Included here are 10 sheets that contain tellurium, each with its mean nearest-neighbour distance and interlayer binding energy. The calculations were carried out in UPET 0.3.1 at the PET-OMat-S+D3(BJ) level.

```
crystal                             form  mean nearest-neighbour distance (Å)  binding energy of the two layers (J/m²)
MnBi2Te4         turned 180°, Te over Te                                2.973                                    0.218
InTe             turned 180°, Te over Te                                2.822                                    0.168
Bi2Te3              parallel, Te over Bi                                3.093                                    0.356
GaInTeS     turned 180°, S over a hollow                                2.604                                    0.303
MoTeS                parallel, Te over S                                2.514                                    0.393
Al2TeSe    turned 180°, Se over a hollow                                2.553                                    0.275
BiAsTeSe2           parallel, Te over Bi                                2.832                                    0.380
GaTe             turned 180°, Te over Te                                2.563                                    0.172
ZnSnTe2    turned 180°, Te over a hollow                                2.712                                    0.392
Bi2TeSe2         turned 180°, Se over Bi                                2.943                                    0.332
```

Across these entries, interlayer binding energy does not follow mean nearest-neighbour distance in any obvious way.